This table collects density of states near the Fermi level and volume per atom for 10 crystals that contain cobalt, each calculated with optB88-vdW in SIESTA.

```
crystal         structure  DOS within 0.2 eV of the Fermi level (states/eV per atom)  volume per atom (Å³)
GaCo            CsCl type                                                       0.66                 12.09
Co3NiSi3Ge             Pm                                                       0.43                 12.49
V6CoNi               Pm-3                                                       1.09                 12.61
Fe3Co3Pt2            Pmmm                                                       0.98                 12.67
Ti3Co3SiGe2           P-6                                                       0.81                 13.60
V2Co         antifluorite                                                       1.74                 14.17
CoPtSi4            P4/mmm                                                       0.23                 14.92
HfGaCo              P-62m                                                       0.70                 15.23
CoCuSe2             P-4m2                                                       1.09                 19.94
ZnCoSe2             P-4m2                                                       0.67                 21.97
```

Density of states near the Fermi level ranges from 0.23 states/eV per atom for CoPtSi4 up to 1.74 states/eV per atom for V2Co. The volume per atom and the density of states near the Fermi level of these crystals vary independently, as far as the table shows. For the 3 entries that contain silicon, the mean density of states near the Fermi level comes to 0.49 states/eV per atom, while the rest come to 0.99 states/eV per atom.